## Maximum zone-centre phonon frequency without LO shift, Debye temperature, minimum optical phonon frequency and Poisson's ratio in a set of crystals of three elements

The table below lists the maximum zone-centre phonon frequency without LO shift, Debye temperature, minimum optical phonon frequency and Poisson's ratio of 9 crystals of three elements, all calculated with SevenNet-l3i5 in SevenNet 0.13.0.

| crystal | max. phonon at Γ, no LO shift (cm⁻¹) | elastic Debye temperature (K) | min. optical phonon at Γ (cm⁻¹) | Poisson's ratio |
|---|---|---|---|---|
| Ta3NbC4 (Cmmm) | 638.46 | 525 | 71 | 0.285 |
| YAlO3 (P3m1) | 743.57 | 437 | 131 | 0.292 |
| WMoO6 (P2_1) | 945.72 | 403 | 36 | 0.149 |
| HfSi3S8 (C2/m) | 490.12 | 388 | -151 | 0.253 |
| WMoC (R3m) | 508.73 | 353 | 122 | 0.355 |
| Sc2ZnAl (P4/mmm) | 259.26 | 314 | 144 | 0.361 |
| TaWMo2 (F-43m) | 159.69 | 244 | 127 | 0.421 |
| KCuCl2 (P4/mmm) | 262.22 | 232 | -159 | 0.305 |
| LiInTe2 (R-3m) | 162.56 | 166 | 31 | 0.320 |

On the whole, the Debye temperature goes up with the maximum zone-centre phonon frequency without LO shift: where the maximum zone-centre phonon frequency without LO shift is higher, the Debye temperature tends to be higher too. Not every pair fits. WMoO6 has a maximum zone-centre phonon frequency without LO shift of 945.72 cm⁻¹ and Ta3NbC4 one of 638.46 cm⁻¹, so the maximum zone-centre phonon frequency without LO shift of WMoO6 is higher, but the Debye temperature of WMoO6 is lower: 403 K, compared with 525 K for Ta3NbC4. Negative values in the phonon table should be read as imaginary frequencies, and any imaginary frequency tells us the structure is not stable in the form given here.